Computed lattice parameter a and density of states near the Fermi level of selected crystals of space group I4/mmm that contain arsenic

The lattice parameter a and density of states near the Fermi level in this table were calculated for 8 crystals of space group I4/mmm that contain arsenic with PBE. The calculations were run in CP2K. The mean atomic mass is taken from the formula of each crystal, not from the calculations.

```json
[
  {"crystal": "WAs2", "mean atomic mass (u)": 111.23, "a (Å)": 3.110, "DOS within 0.2 eV of the Fermi level (states/eV per atom)": 0.8},
  {"crystal": "NbAs2", "mean atomic mass (u)": 80.92, "a (Å)": 3.451, "DOS within 0.2 eV of the Fermi level (states/eV per atom)": 0.5},
  {"crystal": "SrNi2As2", "mean atomic mass (u)": 70.97, "a (Å)": 4.174, "DOS within 0.2 eV of the Fermi level (states/eV per atom)": 0.6},
  {"crystal": "BaNi2As2", "mean atomic mass (u)": 80.91, "a (Å)": 4.178, "DOS within 0.2 eV of the Fermi level (states/eV per atom)": 0.8},
  {"crystal": "LaPd2As2", "mean atomic mass (u)": 100.32, "a (Å)": 4.352, "DOS within 0.2 eV of the Fermi level (states/eV per atom)": 0.3},
  {"crystal": "SrCo2As2", "mean atomic mass (u)": 71.07, "a (Å)": 4.009, "DOS within 0.2 eV of the Fermi level (states/eV per atom)": 0.6},
  {"crystal": "CaNi2As2", "mean atomic mass (u)": 61.46, "a (Å)": 4.114, "DOS within 0.2 eV of the Fermi level (states/eV per atom)": 0.5},
  {"crystal": "CaFe2As2", "mean atomic mass (u)": 60.32, "a (Å)": 3.998, "DOS within 0.2 eV of the Fermi level (states/eV per atom)": 0.5}
]
```

LaPd2As2 shows the largest lattice parameter a in the table (4.352 Å), while the smallest belongs to WAs2 (3.110 Å). For the crystals listed, the lattice parameter a and the density of states near the Fermi level appear to be unrelated in any clear way. Although their lattice parameters a are close (4.174 Å for SrNi2As2, 4.178 Å for BaNi2As2), the densities of states near the Fermi level of SrNi2As2 and BaNi2As2 differ clearly: 0.6 states/eV per atom against 0.8 states/eV per atom.